**Calculated maximum atomic spin moment and gap between filled and empty levels for gallium-doped crystals**

The table below lists the maximum atomic spin moment and gap between filled and empty levels of 6 gallium-doped crystals, which I calculated with HSEsol in VASP 6.6.1. The structures were relaxed beforehand with r2SCAN, not with the method used here.

| crystal | crystal structure | defect | max. spin moment of an atom (μB) | gap between filled and empty levels (eV) |
|---|---|---|---|---|
| Si3Ge2SnN8 | C2 | Ga-doped, cell of 28 atoms | 0.50 | 1.13 |
| ZrTiP2Cl2 | – | Ga-doped, sheet, cell of 36 atoms | 0.16 | 0.71 |
| SiO2 | P3_221 | Ga-doped, cell of 27 atoms | 0.33 | 0.29 |
| Zr3Ge3N8 | C2 | Ga-doped, cell of 28 atoms | 0.26 | 0.28 |
| KSnAs | P6_3mc | Ga-doped, cell of 24 atoms | 0.16 | 0.13 |
| TiO2 | Fd-3m | Ga-doped, cell of 24 atoms | 0.12 | 0.00 |

The gap between filled and empty levels ranges from 0.00 eV for Ga-doped TiO2 to 1.13 eV for Ga-doped Si3Ge2SnN8. Sorting by maximum atomic spin moment roughly sorts by gap between filled and empty levels too, since larger maximum atomic spin moments tend to come with larger gaps between filled and empty levels. An exception is Ga-doped Zr3Ge3N8: its maximum atomic spin moment is larger than that of Ga-doped ZrTiP2Cl2 (0.26 μB against 0.16 μB), yet its gap between filled and empty levels is smaller (0.28 eV against 0.71 eV).